# Density of states near the Fermi level and work function across films with (010) faces that contain tin

This entry collects the density of states near the Fermi level and work function of 6 films with (010) faces that contain tin. All values come from PBE calculations run in VASP. Structural relaxation was done separately, with PBEsol, prior to the calculations reported here.

```
crystal            crystal structure                     film  DOS within 0.2 eV of the Fermi level (states/eV per atom)  work function (eV)
Hf3Sn3Se2O10(010)                  –  10 Å, Se at the surface                                                      0.077                 4.3
CuAg2Sn(010)                  P2_1/m                    9.1 Å                                                      0.260                 4.4
Si2Ge2SnC(010)                  Imm2                    7.7 Å                                                      0.403                 4.9
In2Sn(010)                      C2/m                    6.7 Å                                                      0.509                 4.0
Ca2GaSn(010)                    Amm2                    6.8 Å                                                      0.716                 3.4
Hf4ZnSn(010)                    C2/m                    3.6 Å                                                      1.173                 3.6
```

As a rule, though with exceptions, a crystal whose work function is larger has a lower density of states near the Fermi level. Among the crystals that break the pattern are Si2Ge2SnC(010) and Hf3Sn3Se2O10(010), where a larger work function for Si2Ge2SnC(010) (4.9 eV against 4.3 eV) goes with a higher density of states near the Fermi level (0.403 states/eV per atom against 0.077 states/eV per atom). The work function ranges from 3.4 eV for Ca2GaSn(010) to 4.9 eV for Si2Ge2SnC(010).